We calculated the volume per atom, formation energy and shear modulus of 9 crystals that contain indium with PET-OMat-S as implemented in UPET, and the table that follows reports the values obtained.

| crystal | volume per atom (Å³) | formation energy (eV/atom) | shear modulus (GPa) |
|---|---|---|---|
| Mn6GaInC2 (Fm-3m) | 11.55 | -0.105 | 67.3 |
| Sc3AlIn2N6 (C2/m) | 11.56 | -1.019 | 118.4 |
| Sc2AlGaIn2N6 (Cm) | 13.77 | -0.863 | 62.8 |
| Sc4AlInOs2 (Pmmm) | 18.93 | -0.510 | 54.0 |
| In12FeOs3 (Amm2) | 22.82 | 0.029 | 49.1 |
| AlIn2P3 (P3m1) | 24.45 | -0.338 | 35.4 |
| AlIn4Sb2As3 (Cm) | 30.83 | -0.197 | 24.2 |
| AlGa4In3Sb8 (Pm) | 32.40 | -0.119 | 22.8 |
| AlIn6Sb7 (Cm) | 35.54 | -0.113 | 18.9 |

The volume per atom and the shear modulus broadly move in opposite directions, so that crystals whose volume per atom is larger usually have a lower shear modulus. Not all crystals follow the trend, as Sc3AlIn2N6 and Mn6GaInC2 show. The volume per atom is larger for Sc3AlIn2N6 (11.56 Å³ versus 11.55 Å³), but the shear modulus of Sc3AlIn2N6, 118.4 GPa, is higher than that of Mn6GaInC2, 67.3 GPa. For Mn6GaInC2 the volume per atom is 11.55 Å³ and for Sc3AlIn2N6 it is 11.56 Å³, so the two hardly differ, yet the shear modulus amounts to 67.3 GPa in the first case and 118.4 GPa in the second. At the upper end of the shear modulus values stands Sc3AlIn2N6 with 118.4 GPa, and at the lower end stands AlIn6Sb7 with 18.9 GPa. For the 3 crystals that contain antimony, the mean shear modulus is 22.0 GPa, and for all other crystals in the table it is 64.5 GPa.

Calculations of this kind do not show whether all of these crystals can actually be made, and some of them exist only on paper.